In the table below, 12 crystals of space group P-62m are listed together with their formation energy, mean nearest-neighbour distance and density of states near the Fermi level, which were calculated with HSE06 using the unnamed plane-wave code.

| crystal | formation energy (eV/atom) | mean nearest-neighbour distance (Å) | DOS within 0.2 eV of the Fermi level (states/eV per atom) |
|---|---|---|---|
| Zr3Ti3SiGe2 | -0.8869 | 2.670 | 0.43 |
| Zr3Al3PdIr2 | -1.0477 | 2.668 | 0.38 |
| Ta6Si2Ge | -0.4208 | 2.627 | 0.69 |
| HfMoSi | -0.6680 | 2.618 | 0.70 |
| TiNbSi | -0.7844 | 2.568 | 0.42 |
| ZrRuSi | -1.1036 | 2.566 | 0.33 |
| TiTaSi | -0.7189 | 2.562 | 0.41 |
| Mo6Si2Ge | -0.1416 | 2.547 | 0.39 |
| Cu2Si | 0.0116 | 2.496 | 0.17 |
| Al2Ni | -0.4708 | 2.483 | 0.29 |
| Pd2Si | -0.8725 | 2.461 | 0.16 |
| Pt2Si | -0.8101 | 2.416 | 0.15 |

The largest mean nearest-neighbour distance in the table is found for Zr3Ti3SiGe2 (2.670 Å), the smallest for Pt2Si (2.416 Å). As a rule, the crystals with the higher density of states near the Fermi level are also those with the larger mean nearest-neighbour distance. TiNbSi and Zr3Al3PdIr2 run against this tendency. Although TiNbSi has the higher density of states near the Fermi level (0.42 states/eV per atom, compared with 0.38 states/eV per atom for Zr3Al3PdIr2), its mean nearest-neighbour distance of 2.568 Å is smaller than the 2.668 Å of Zr3Al3PdIr2.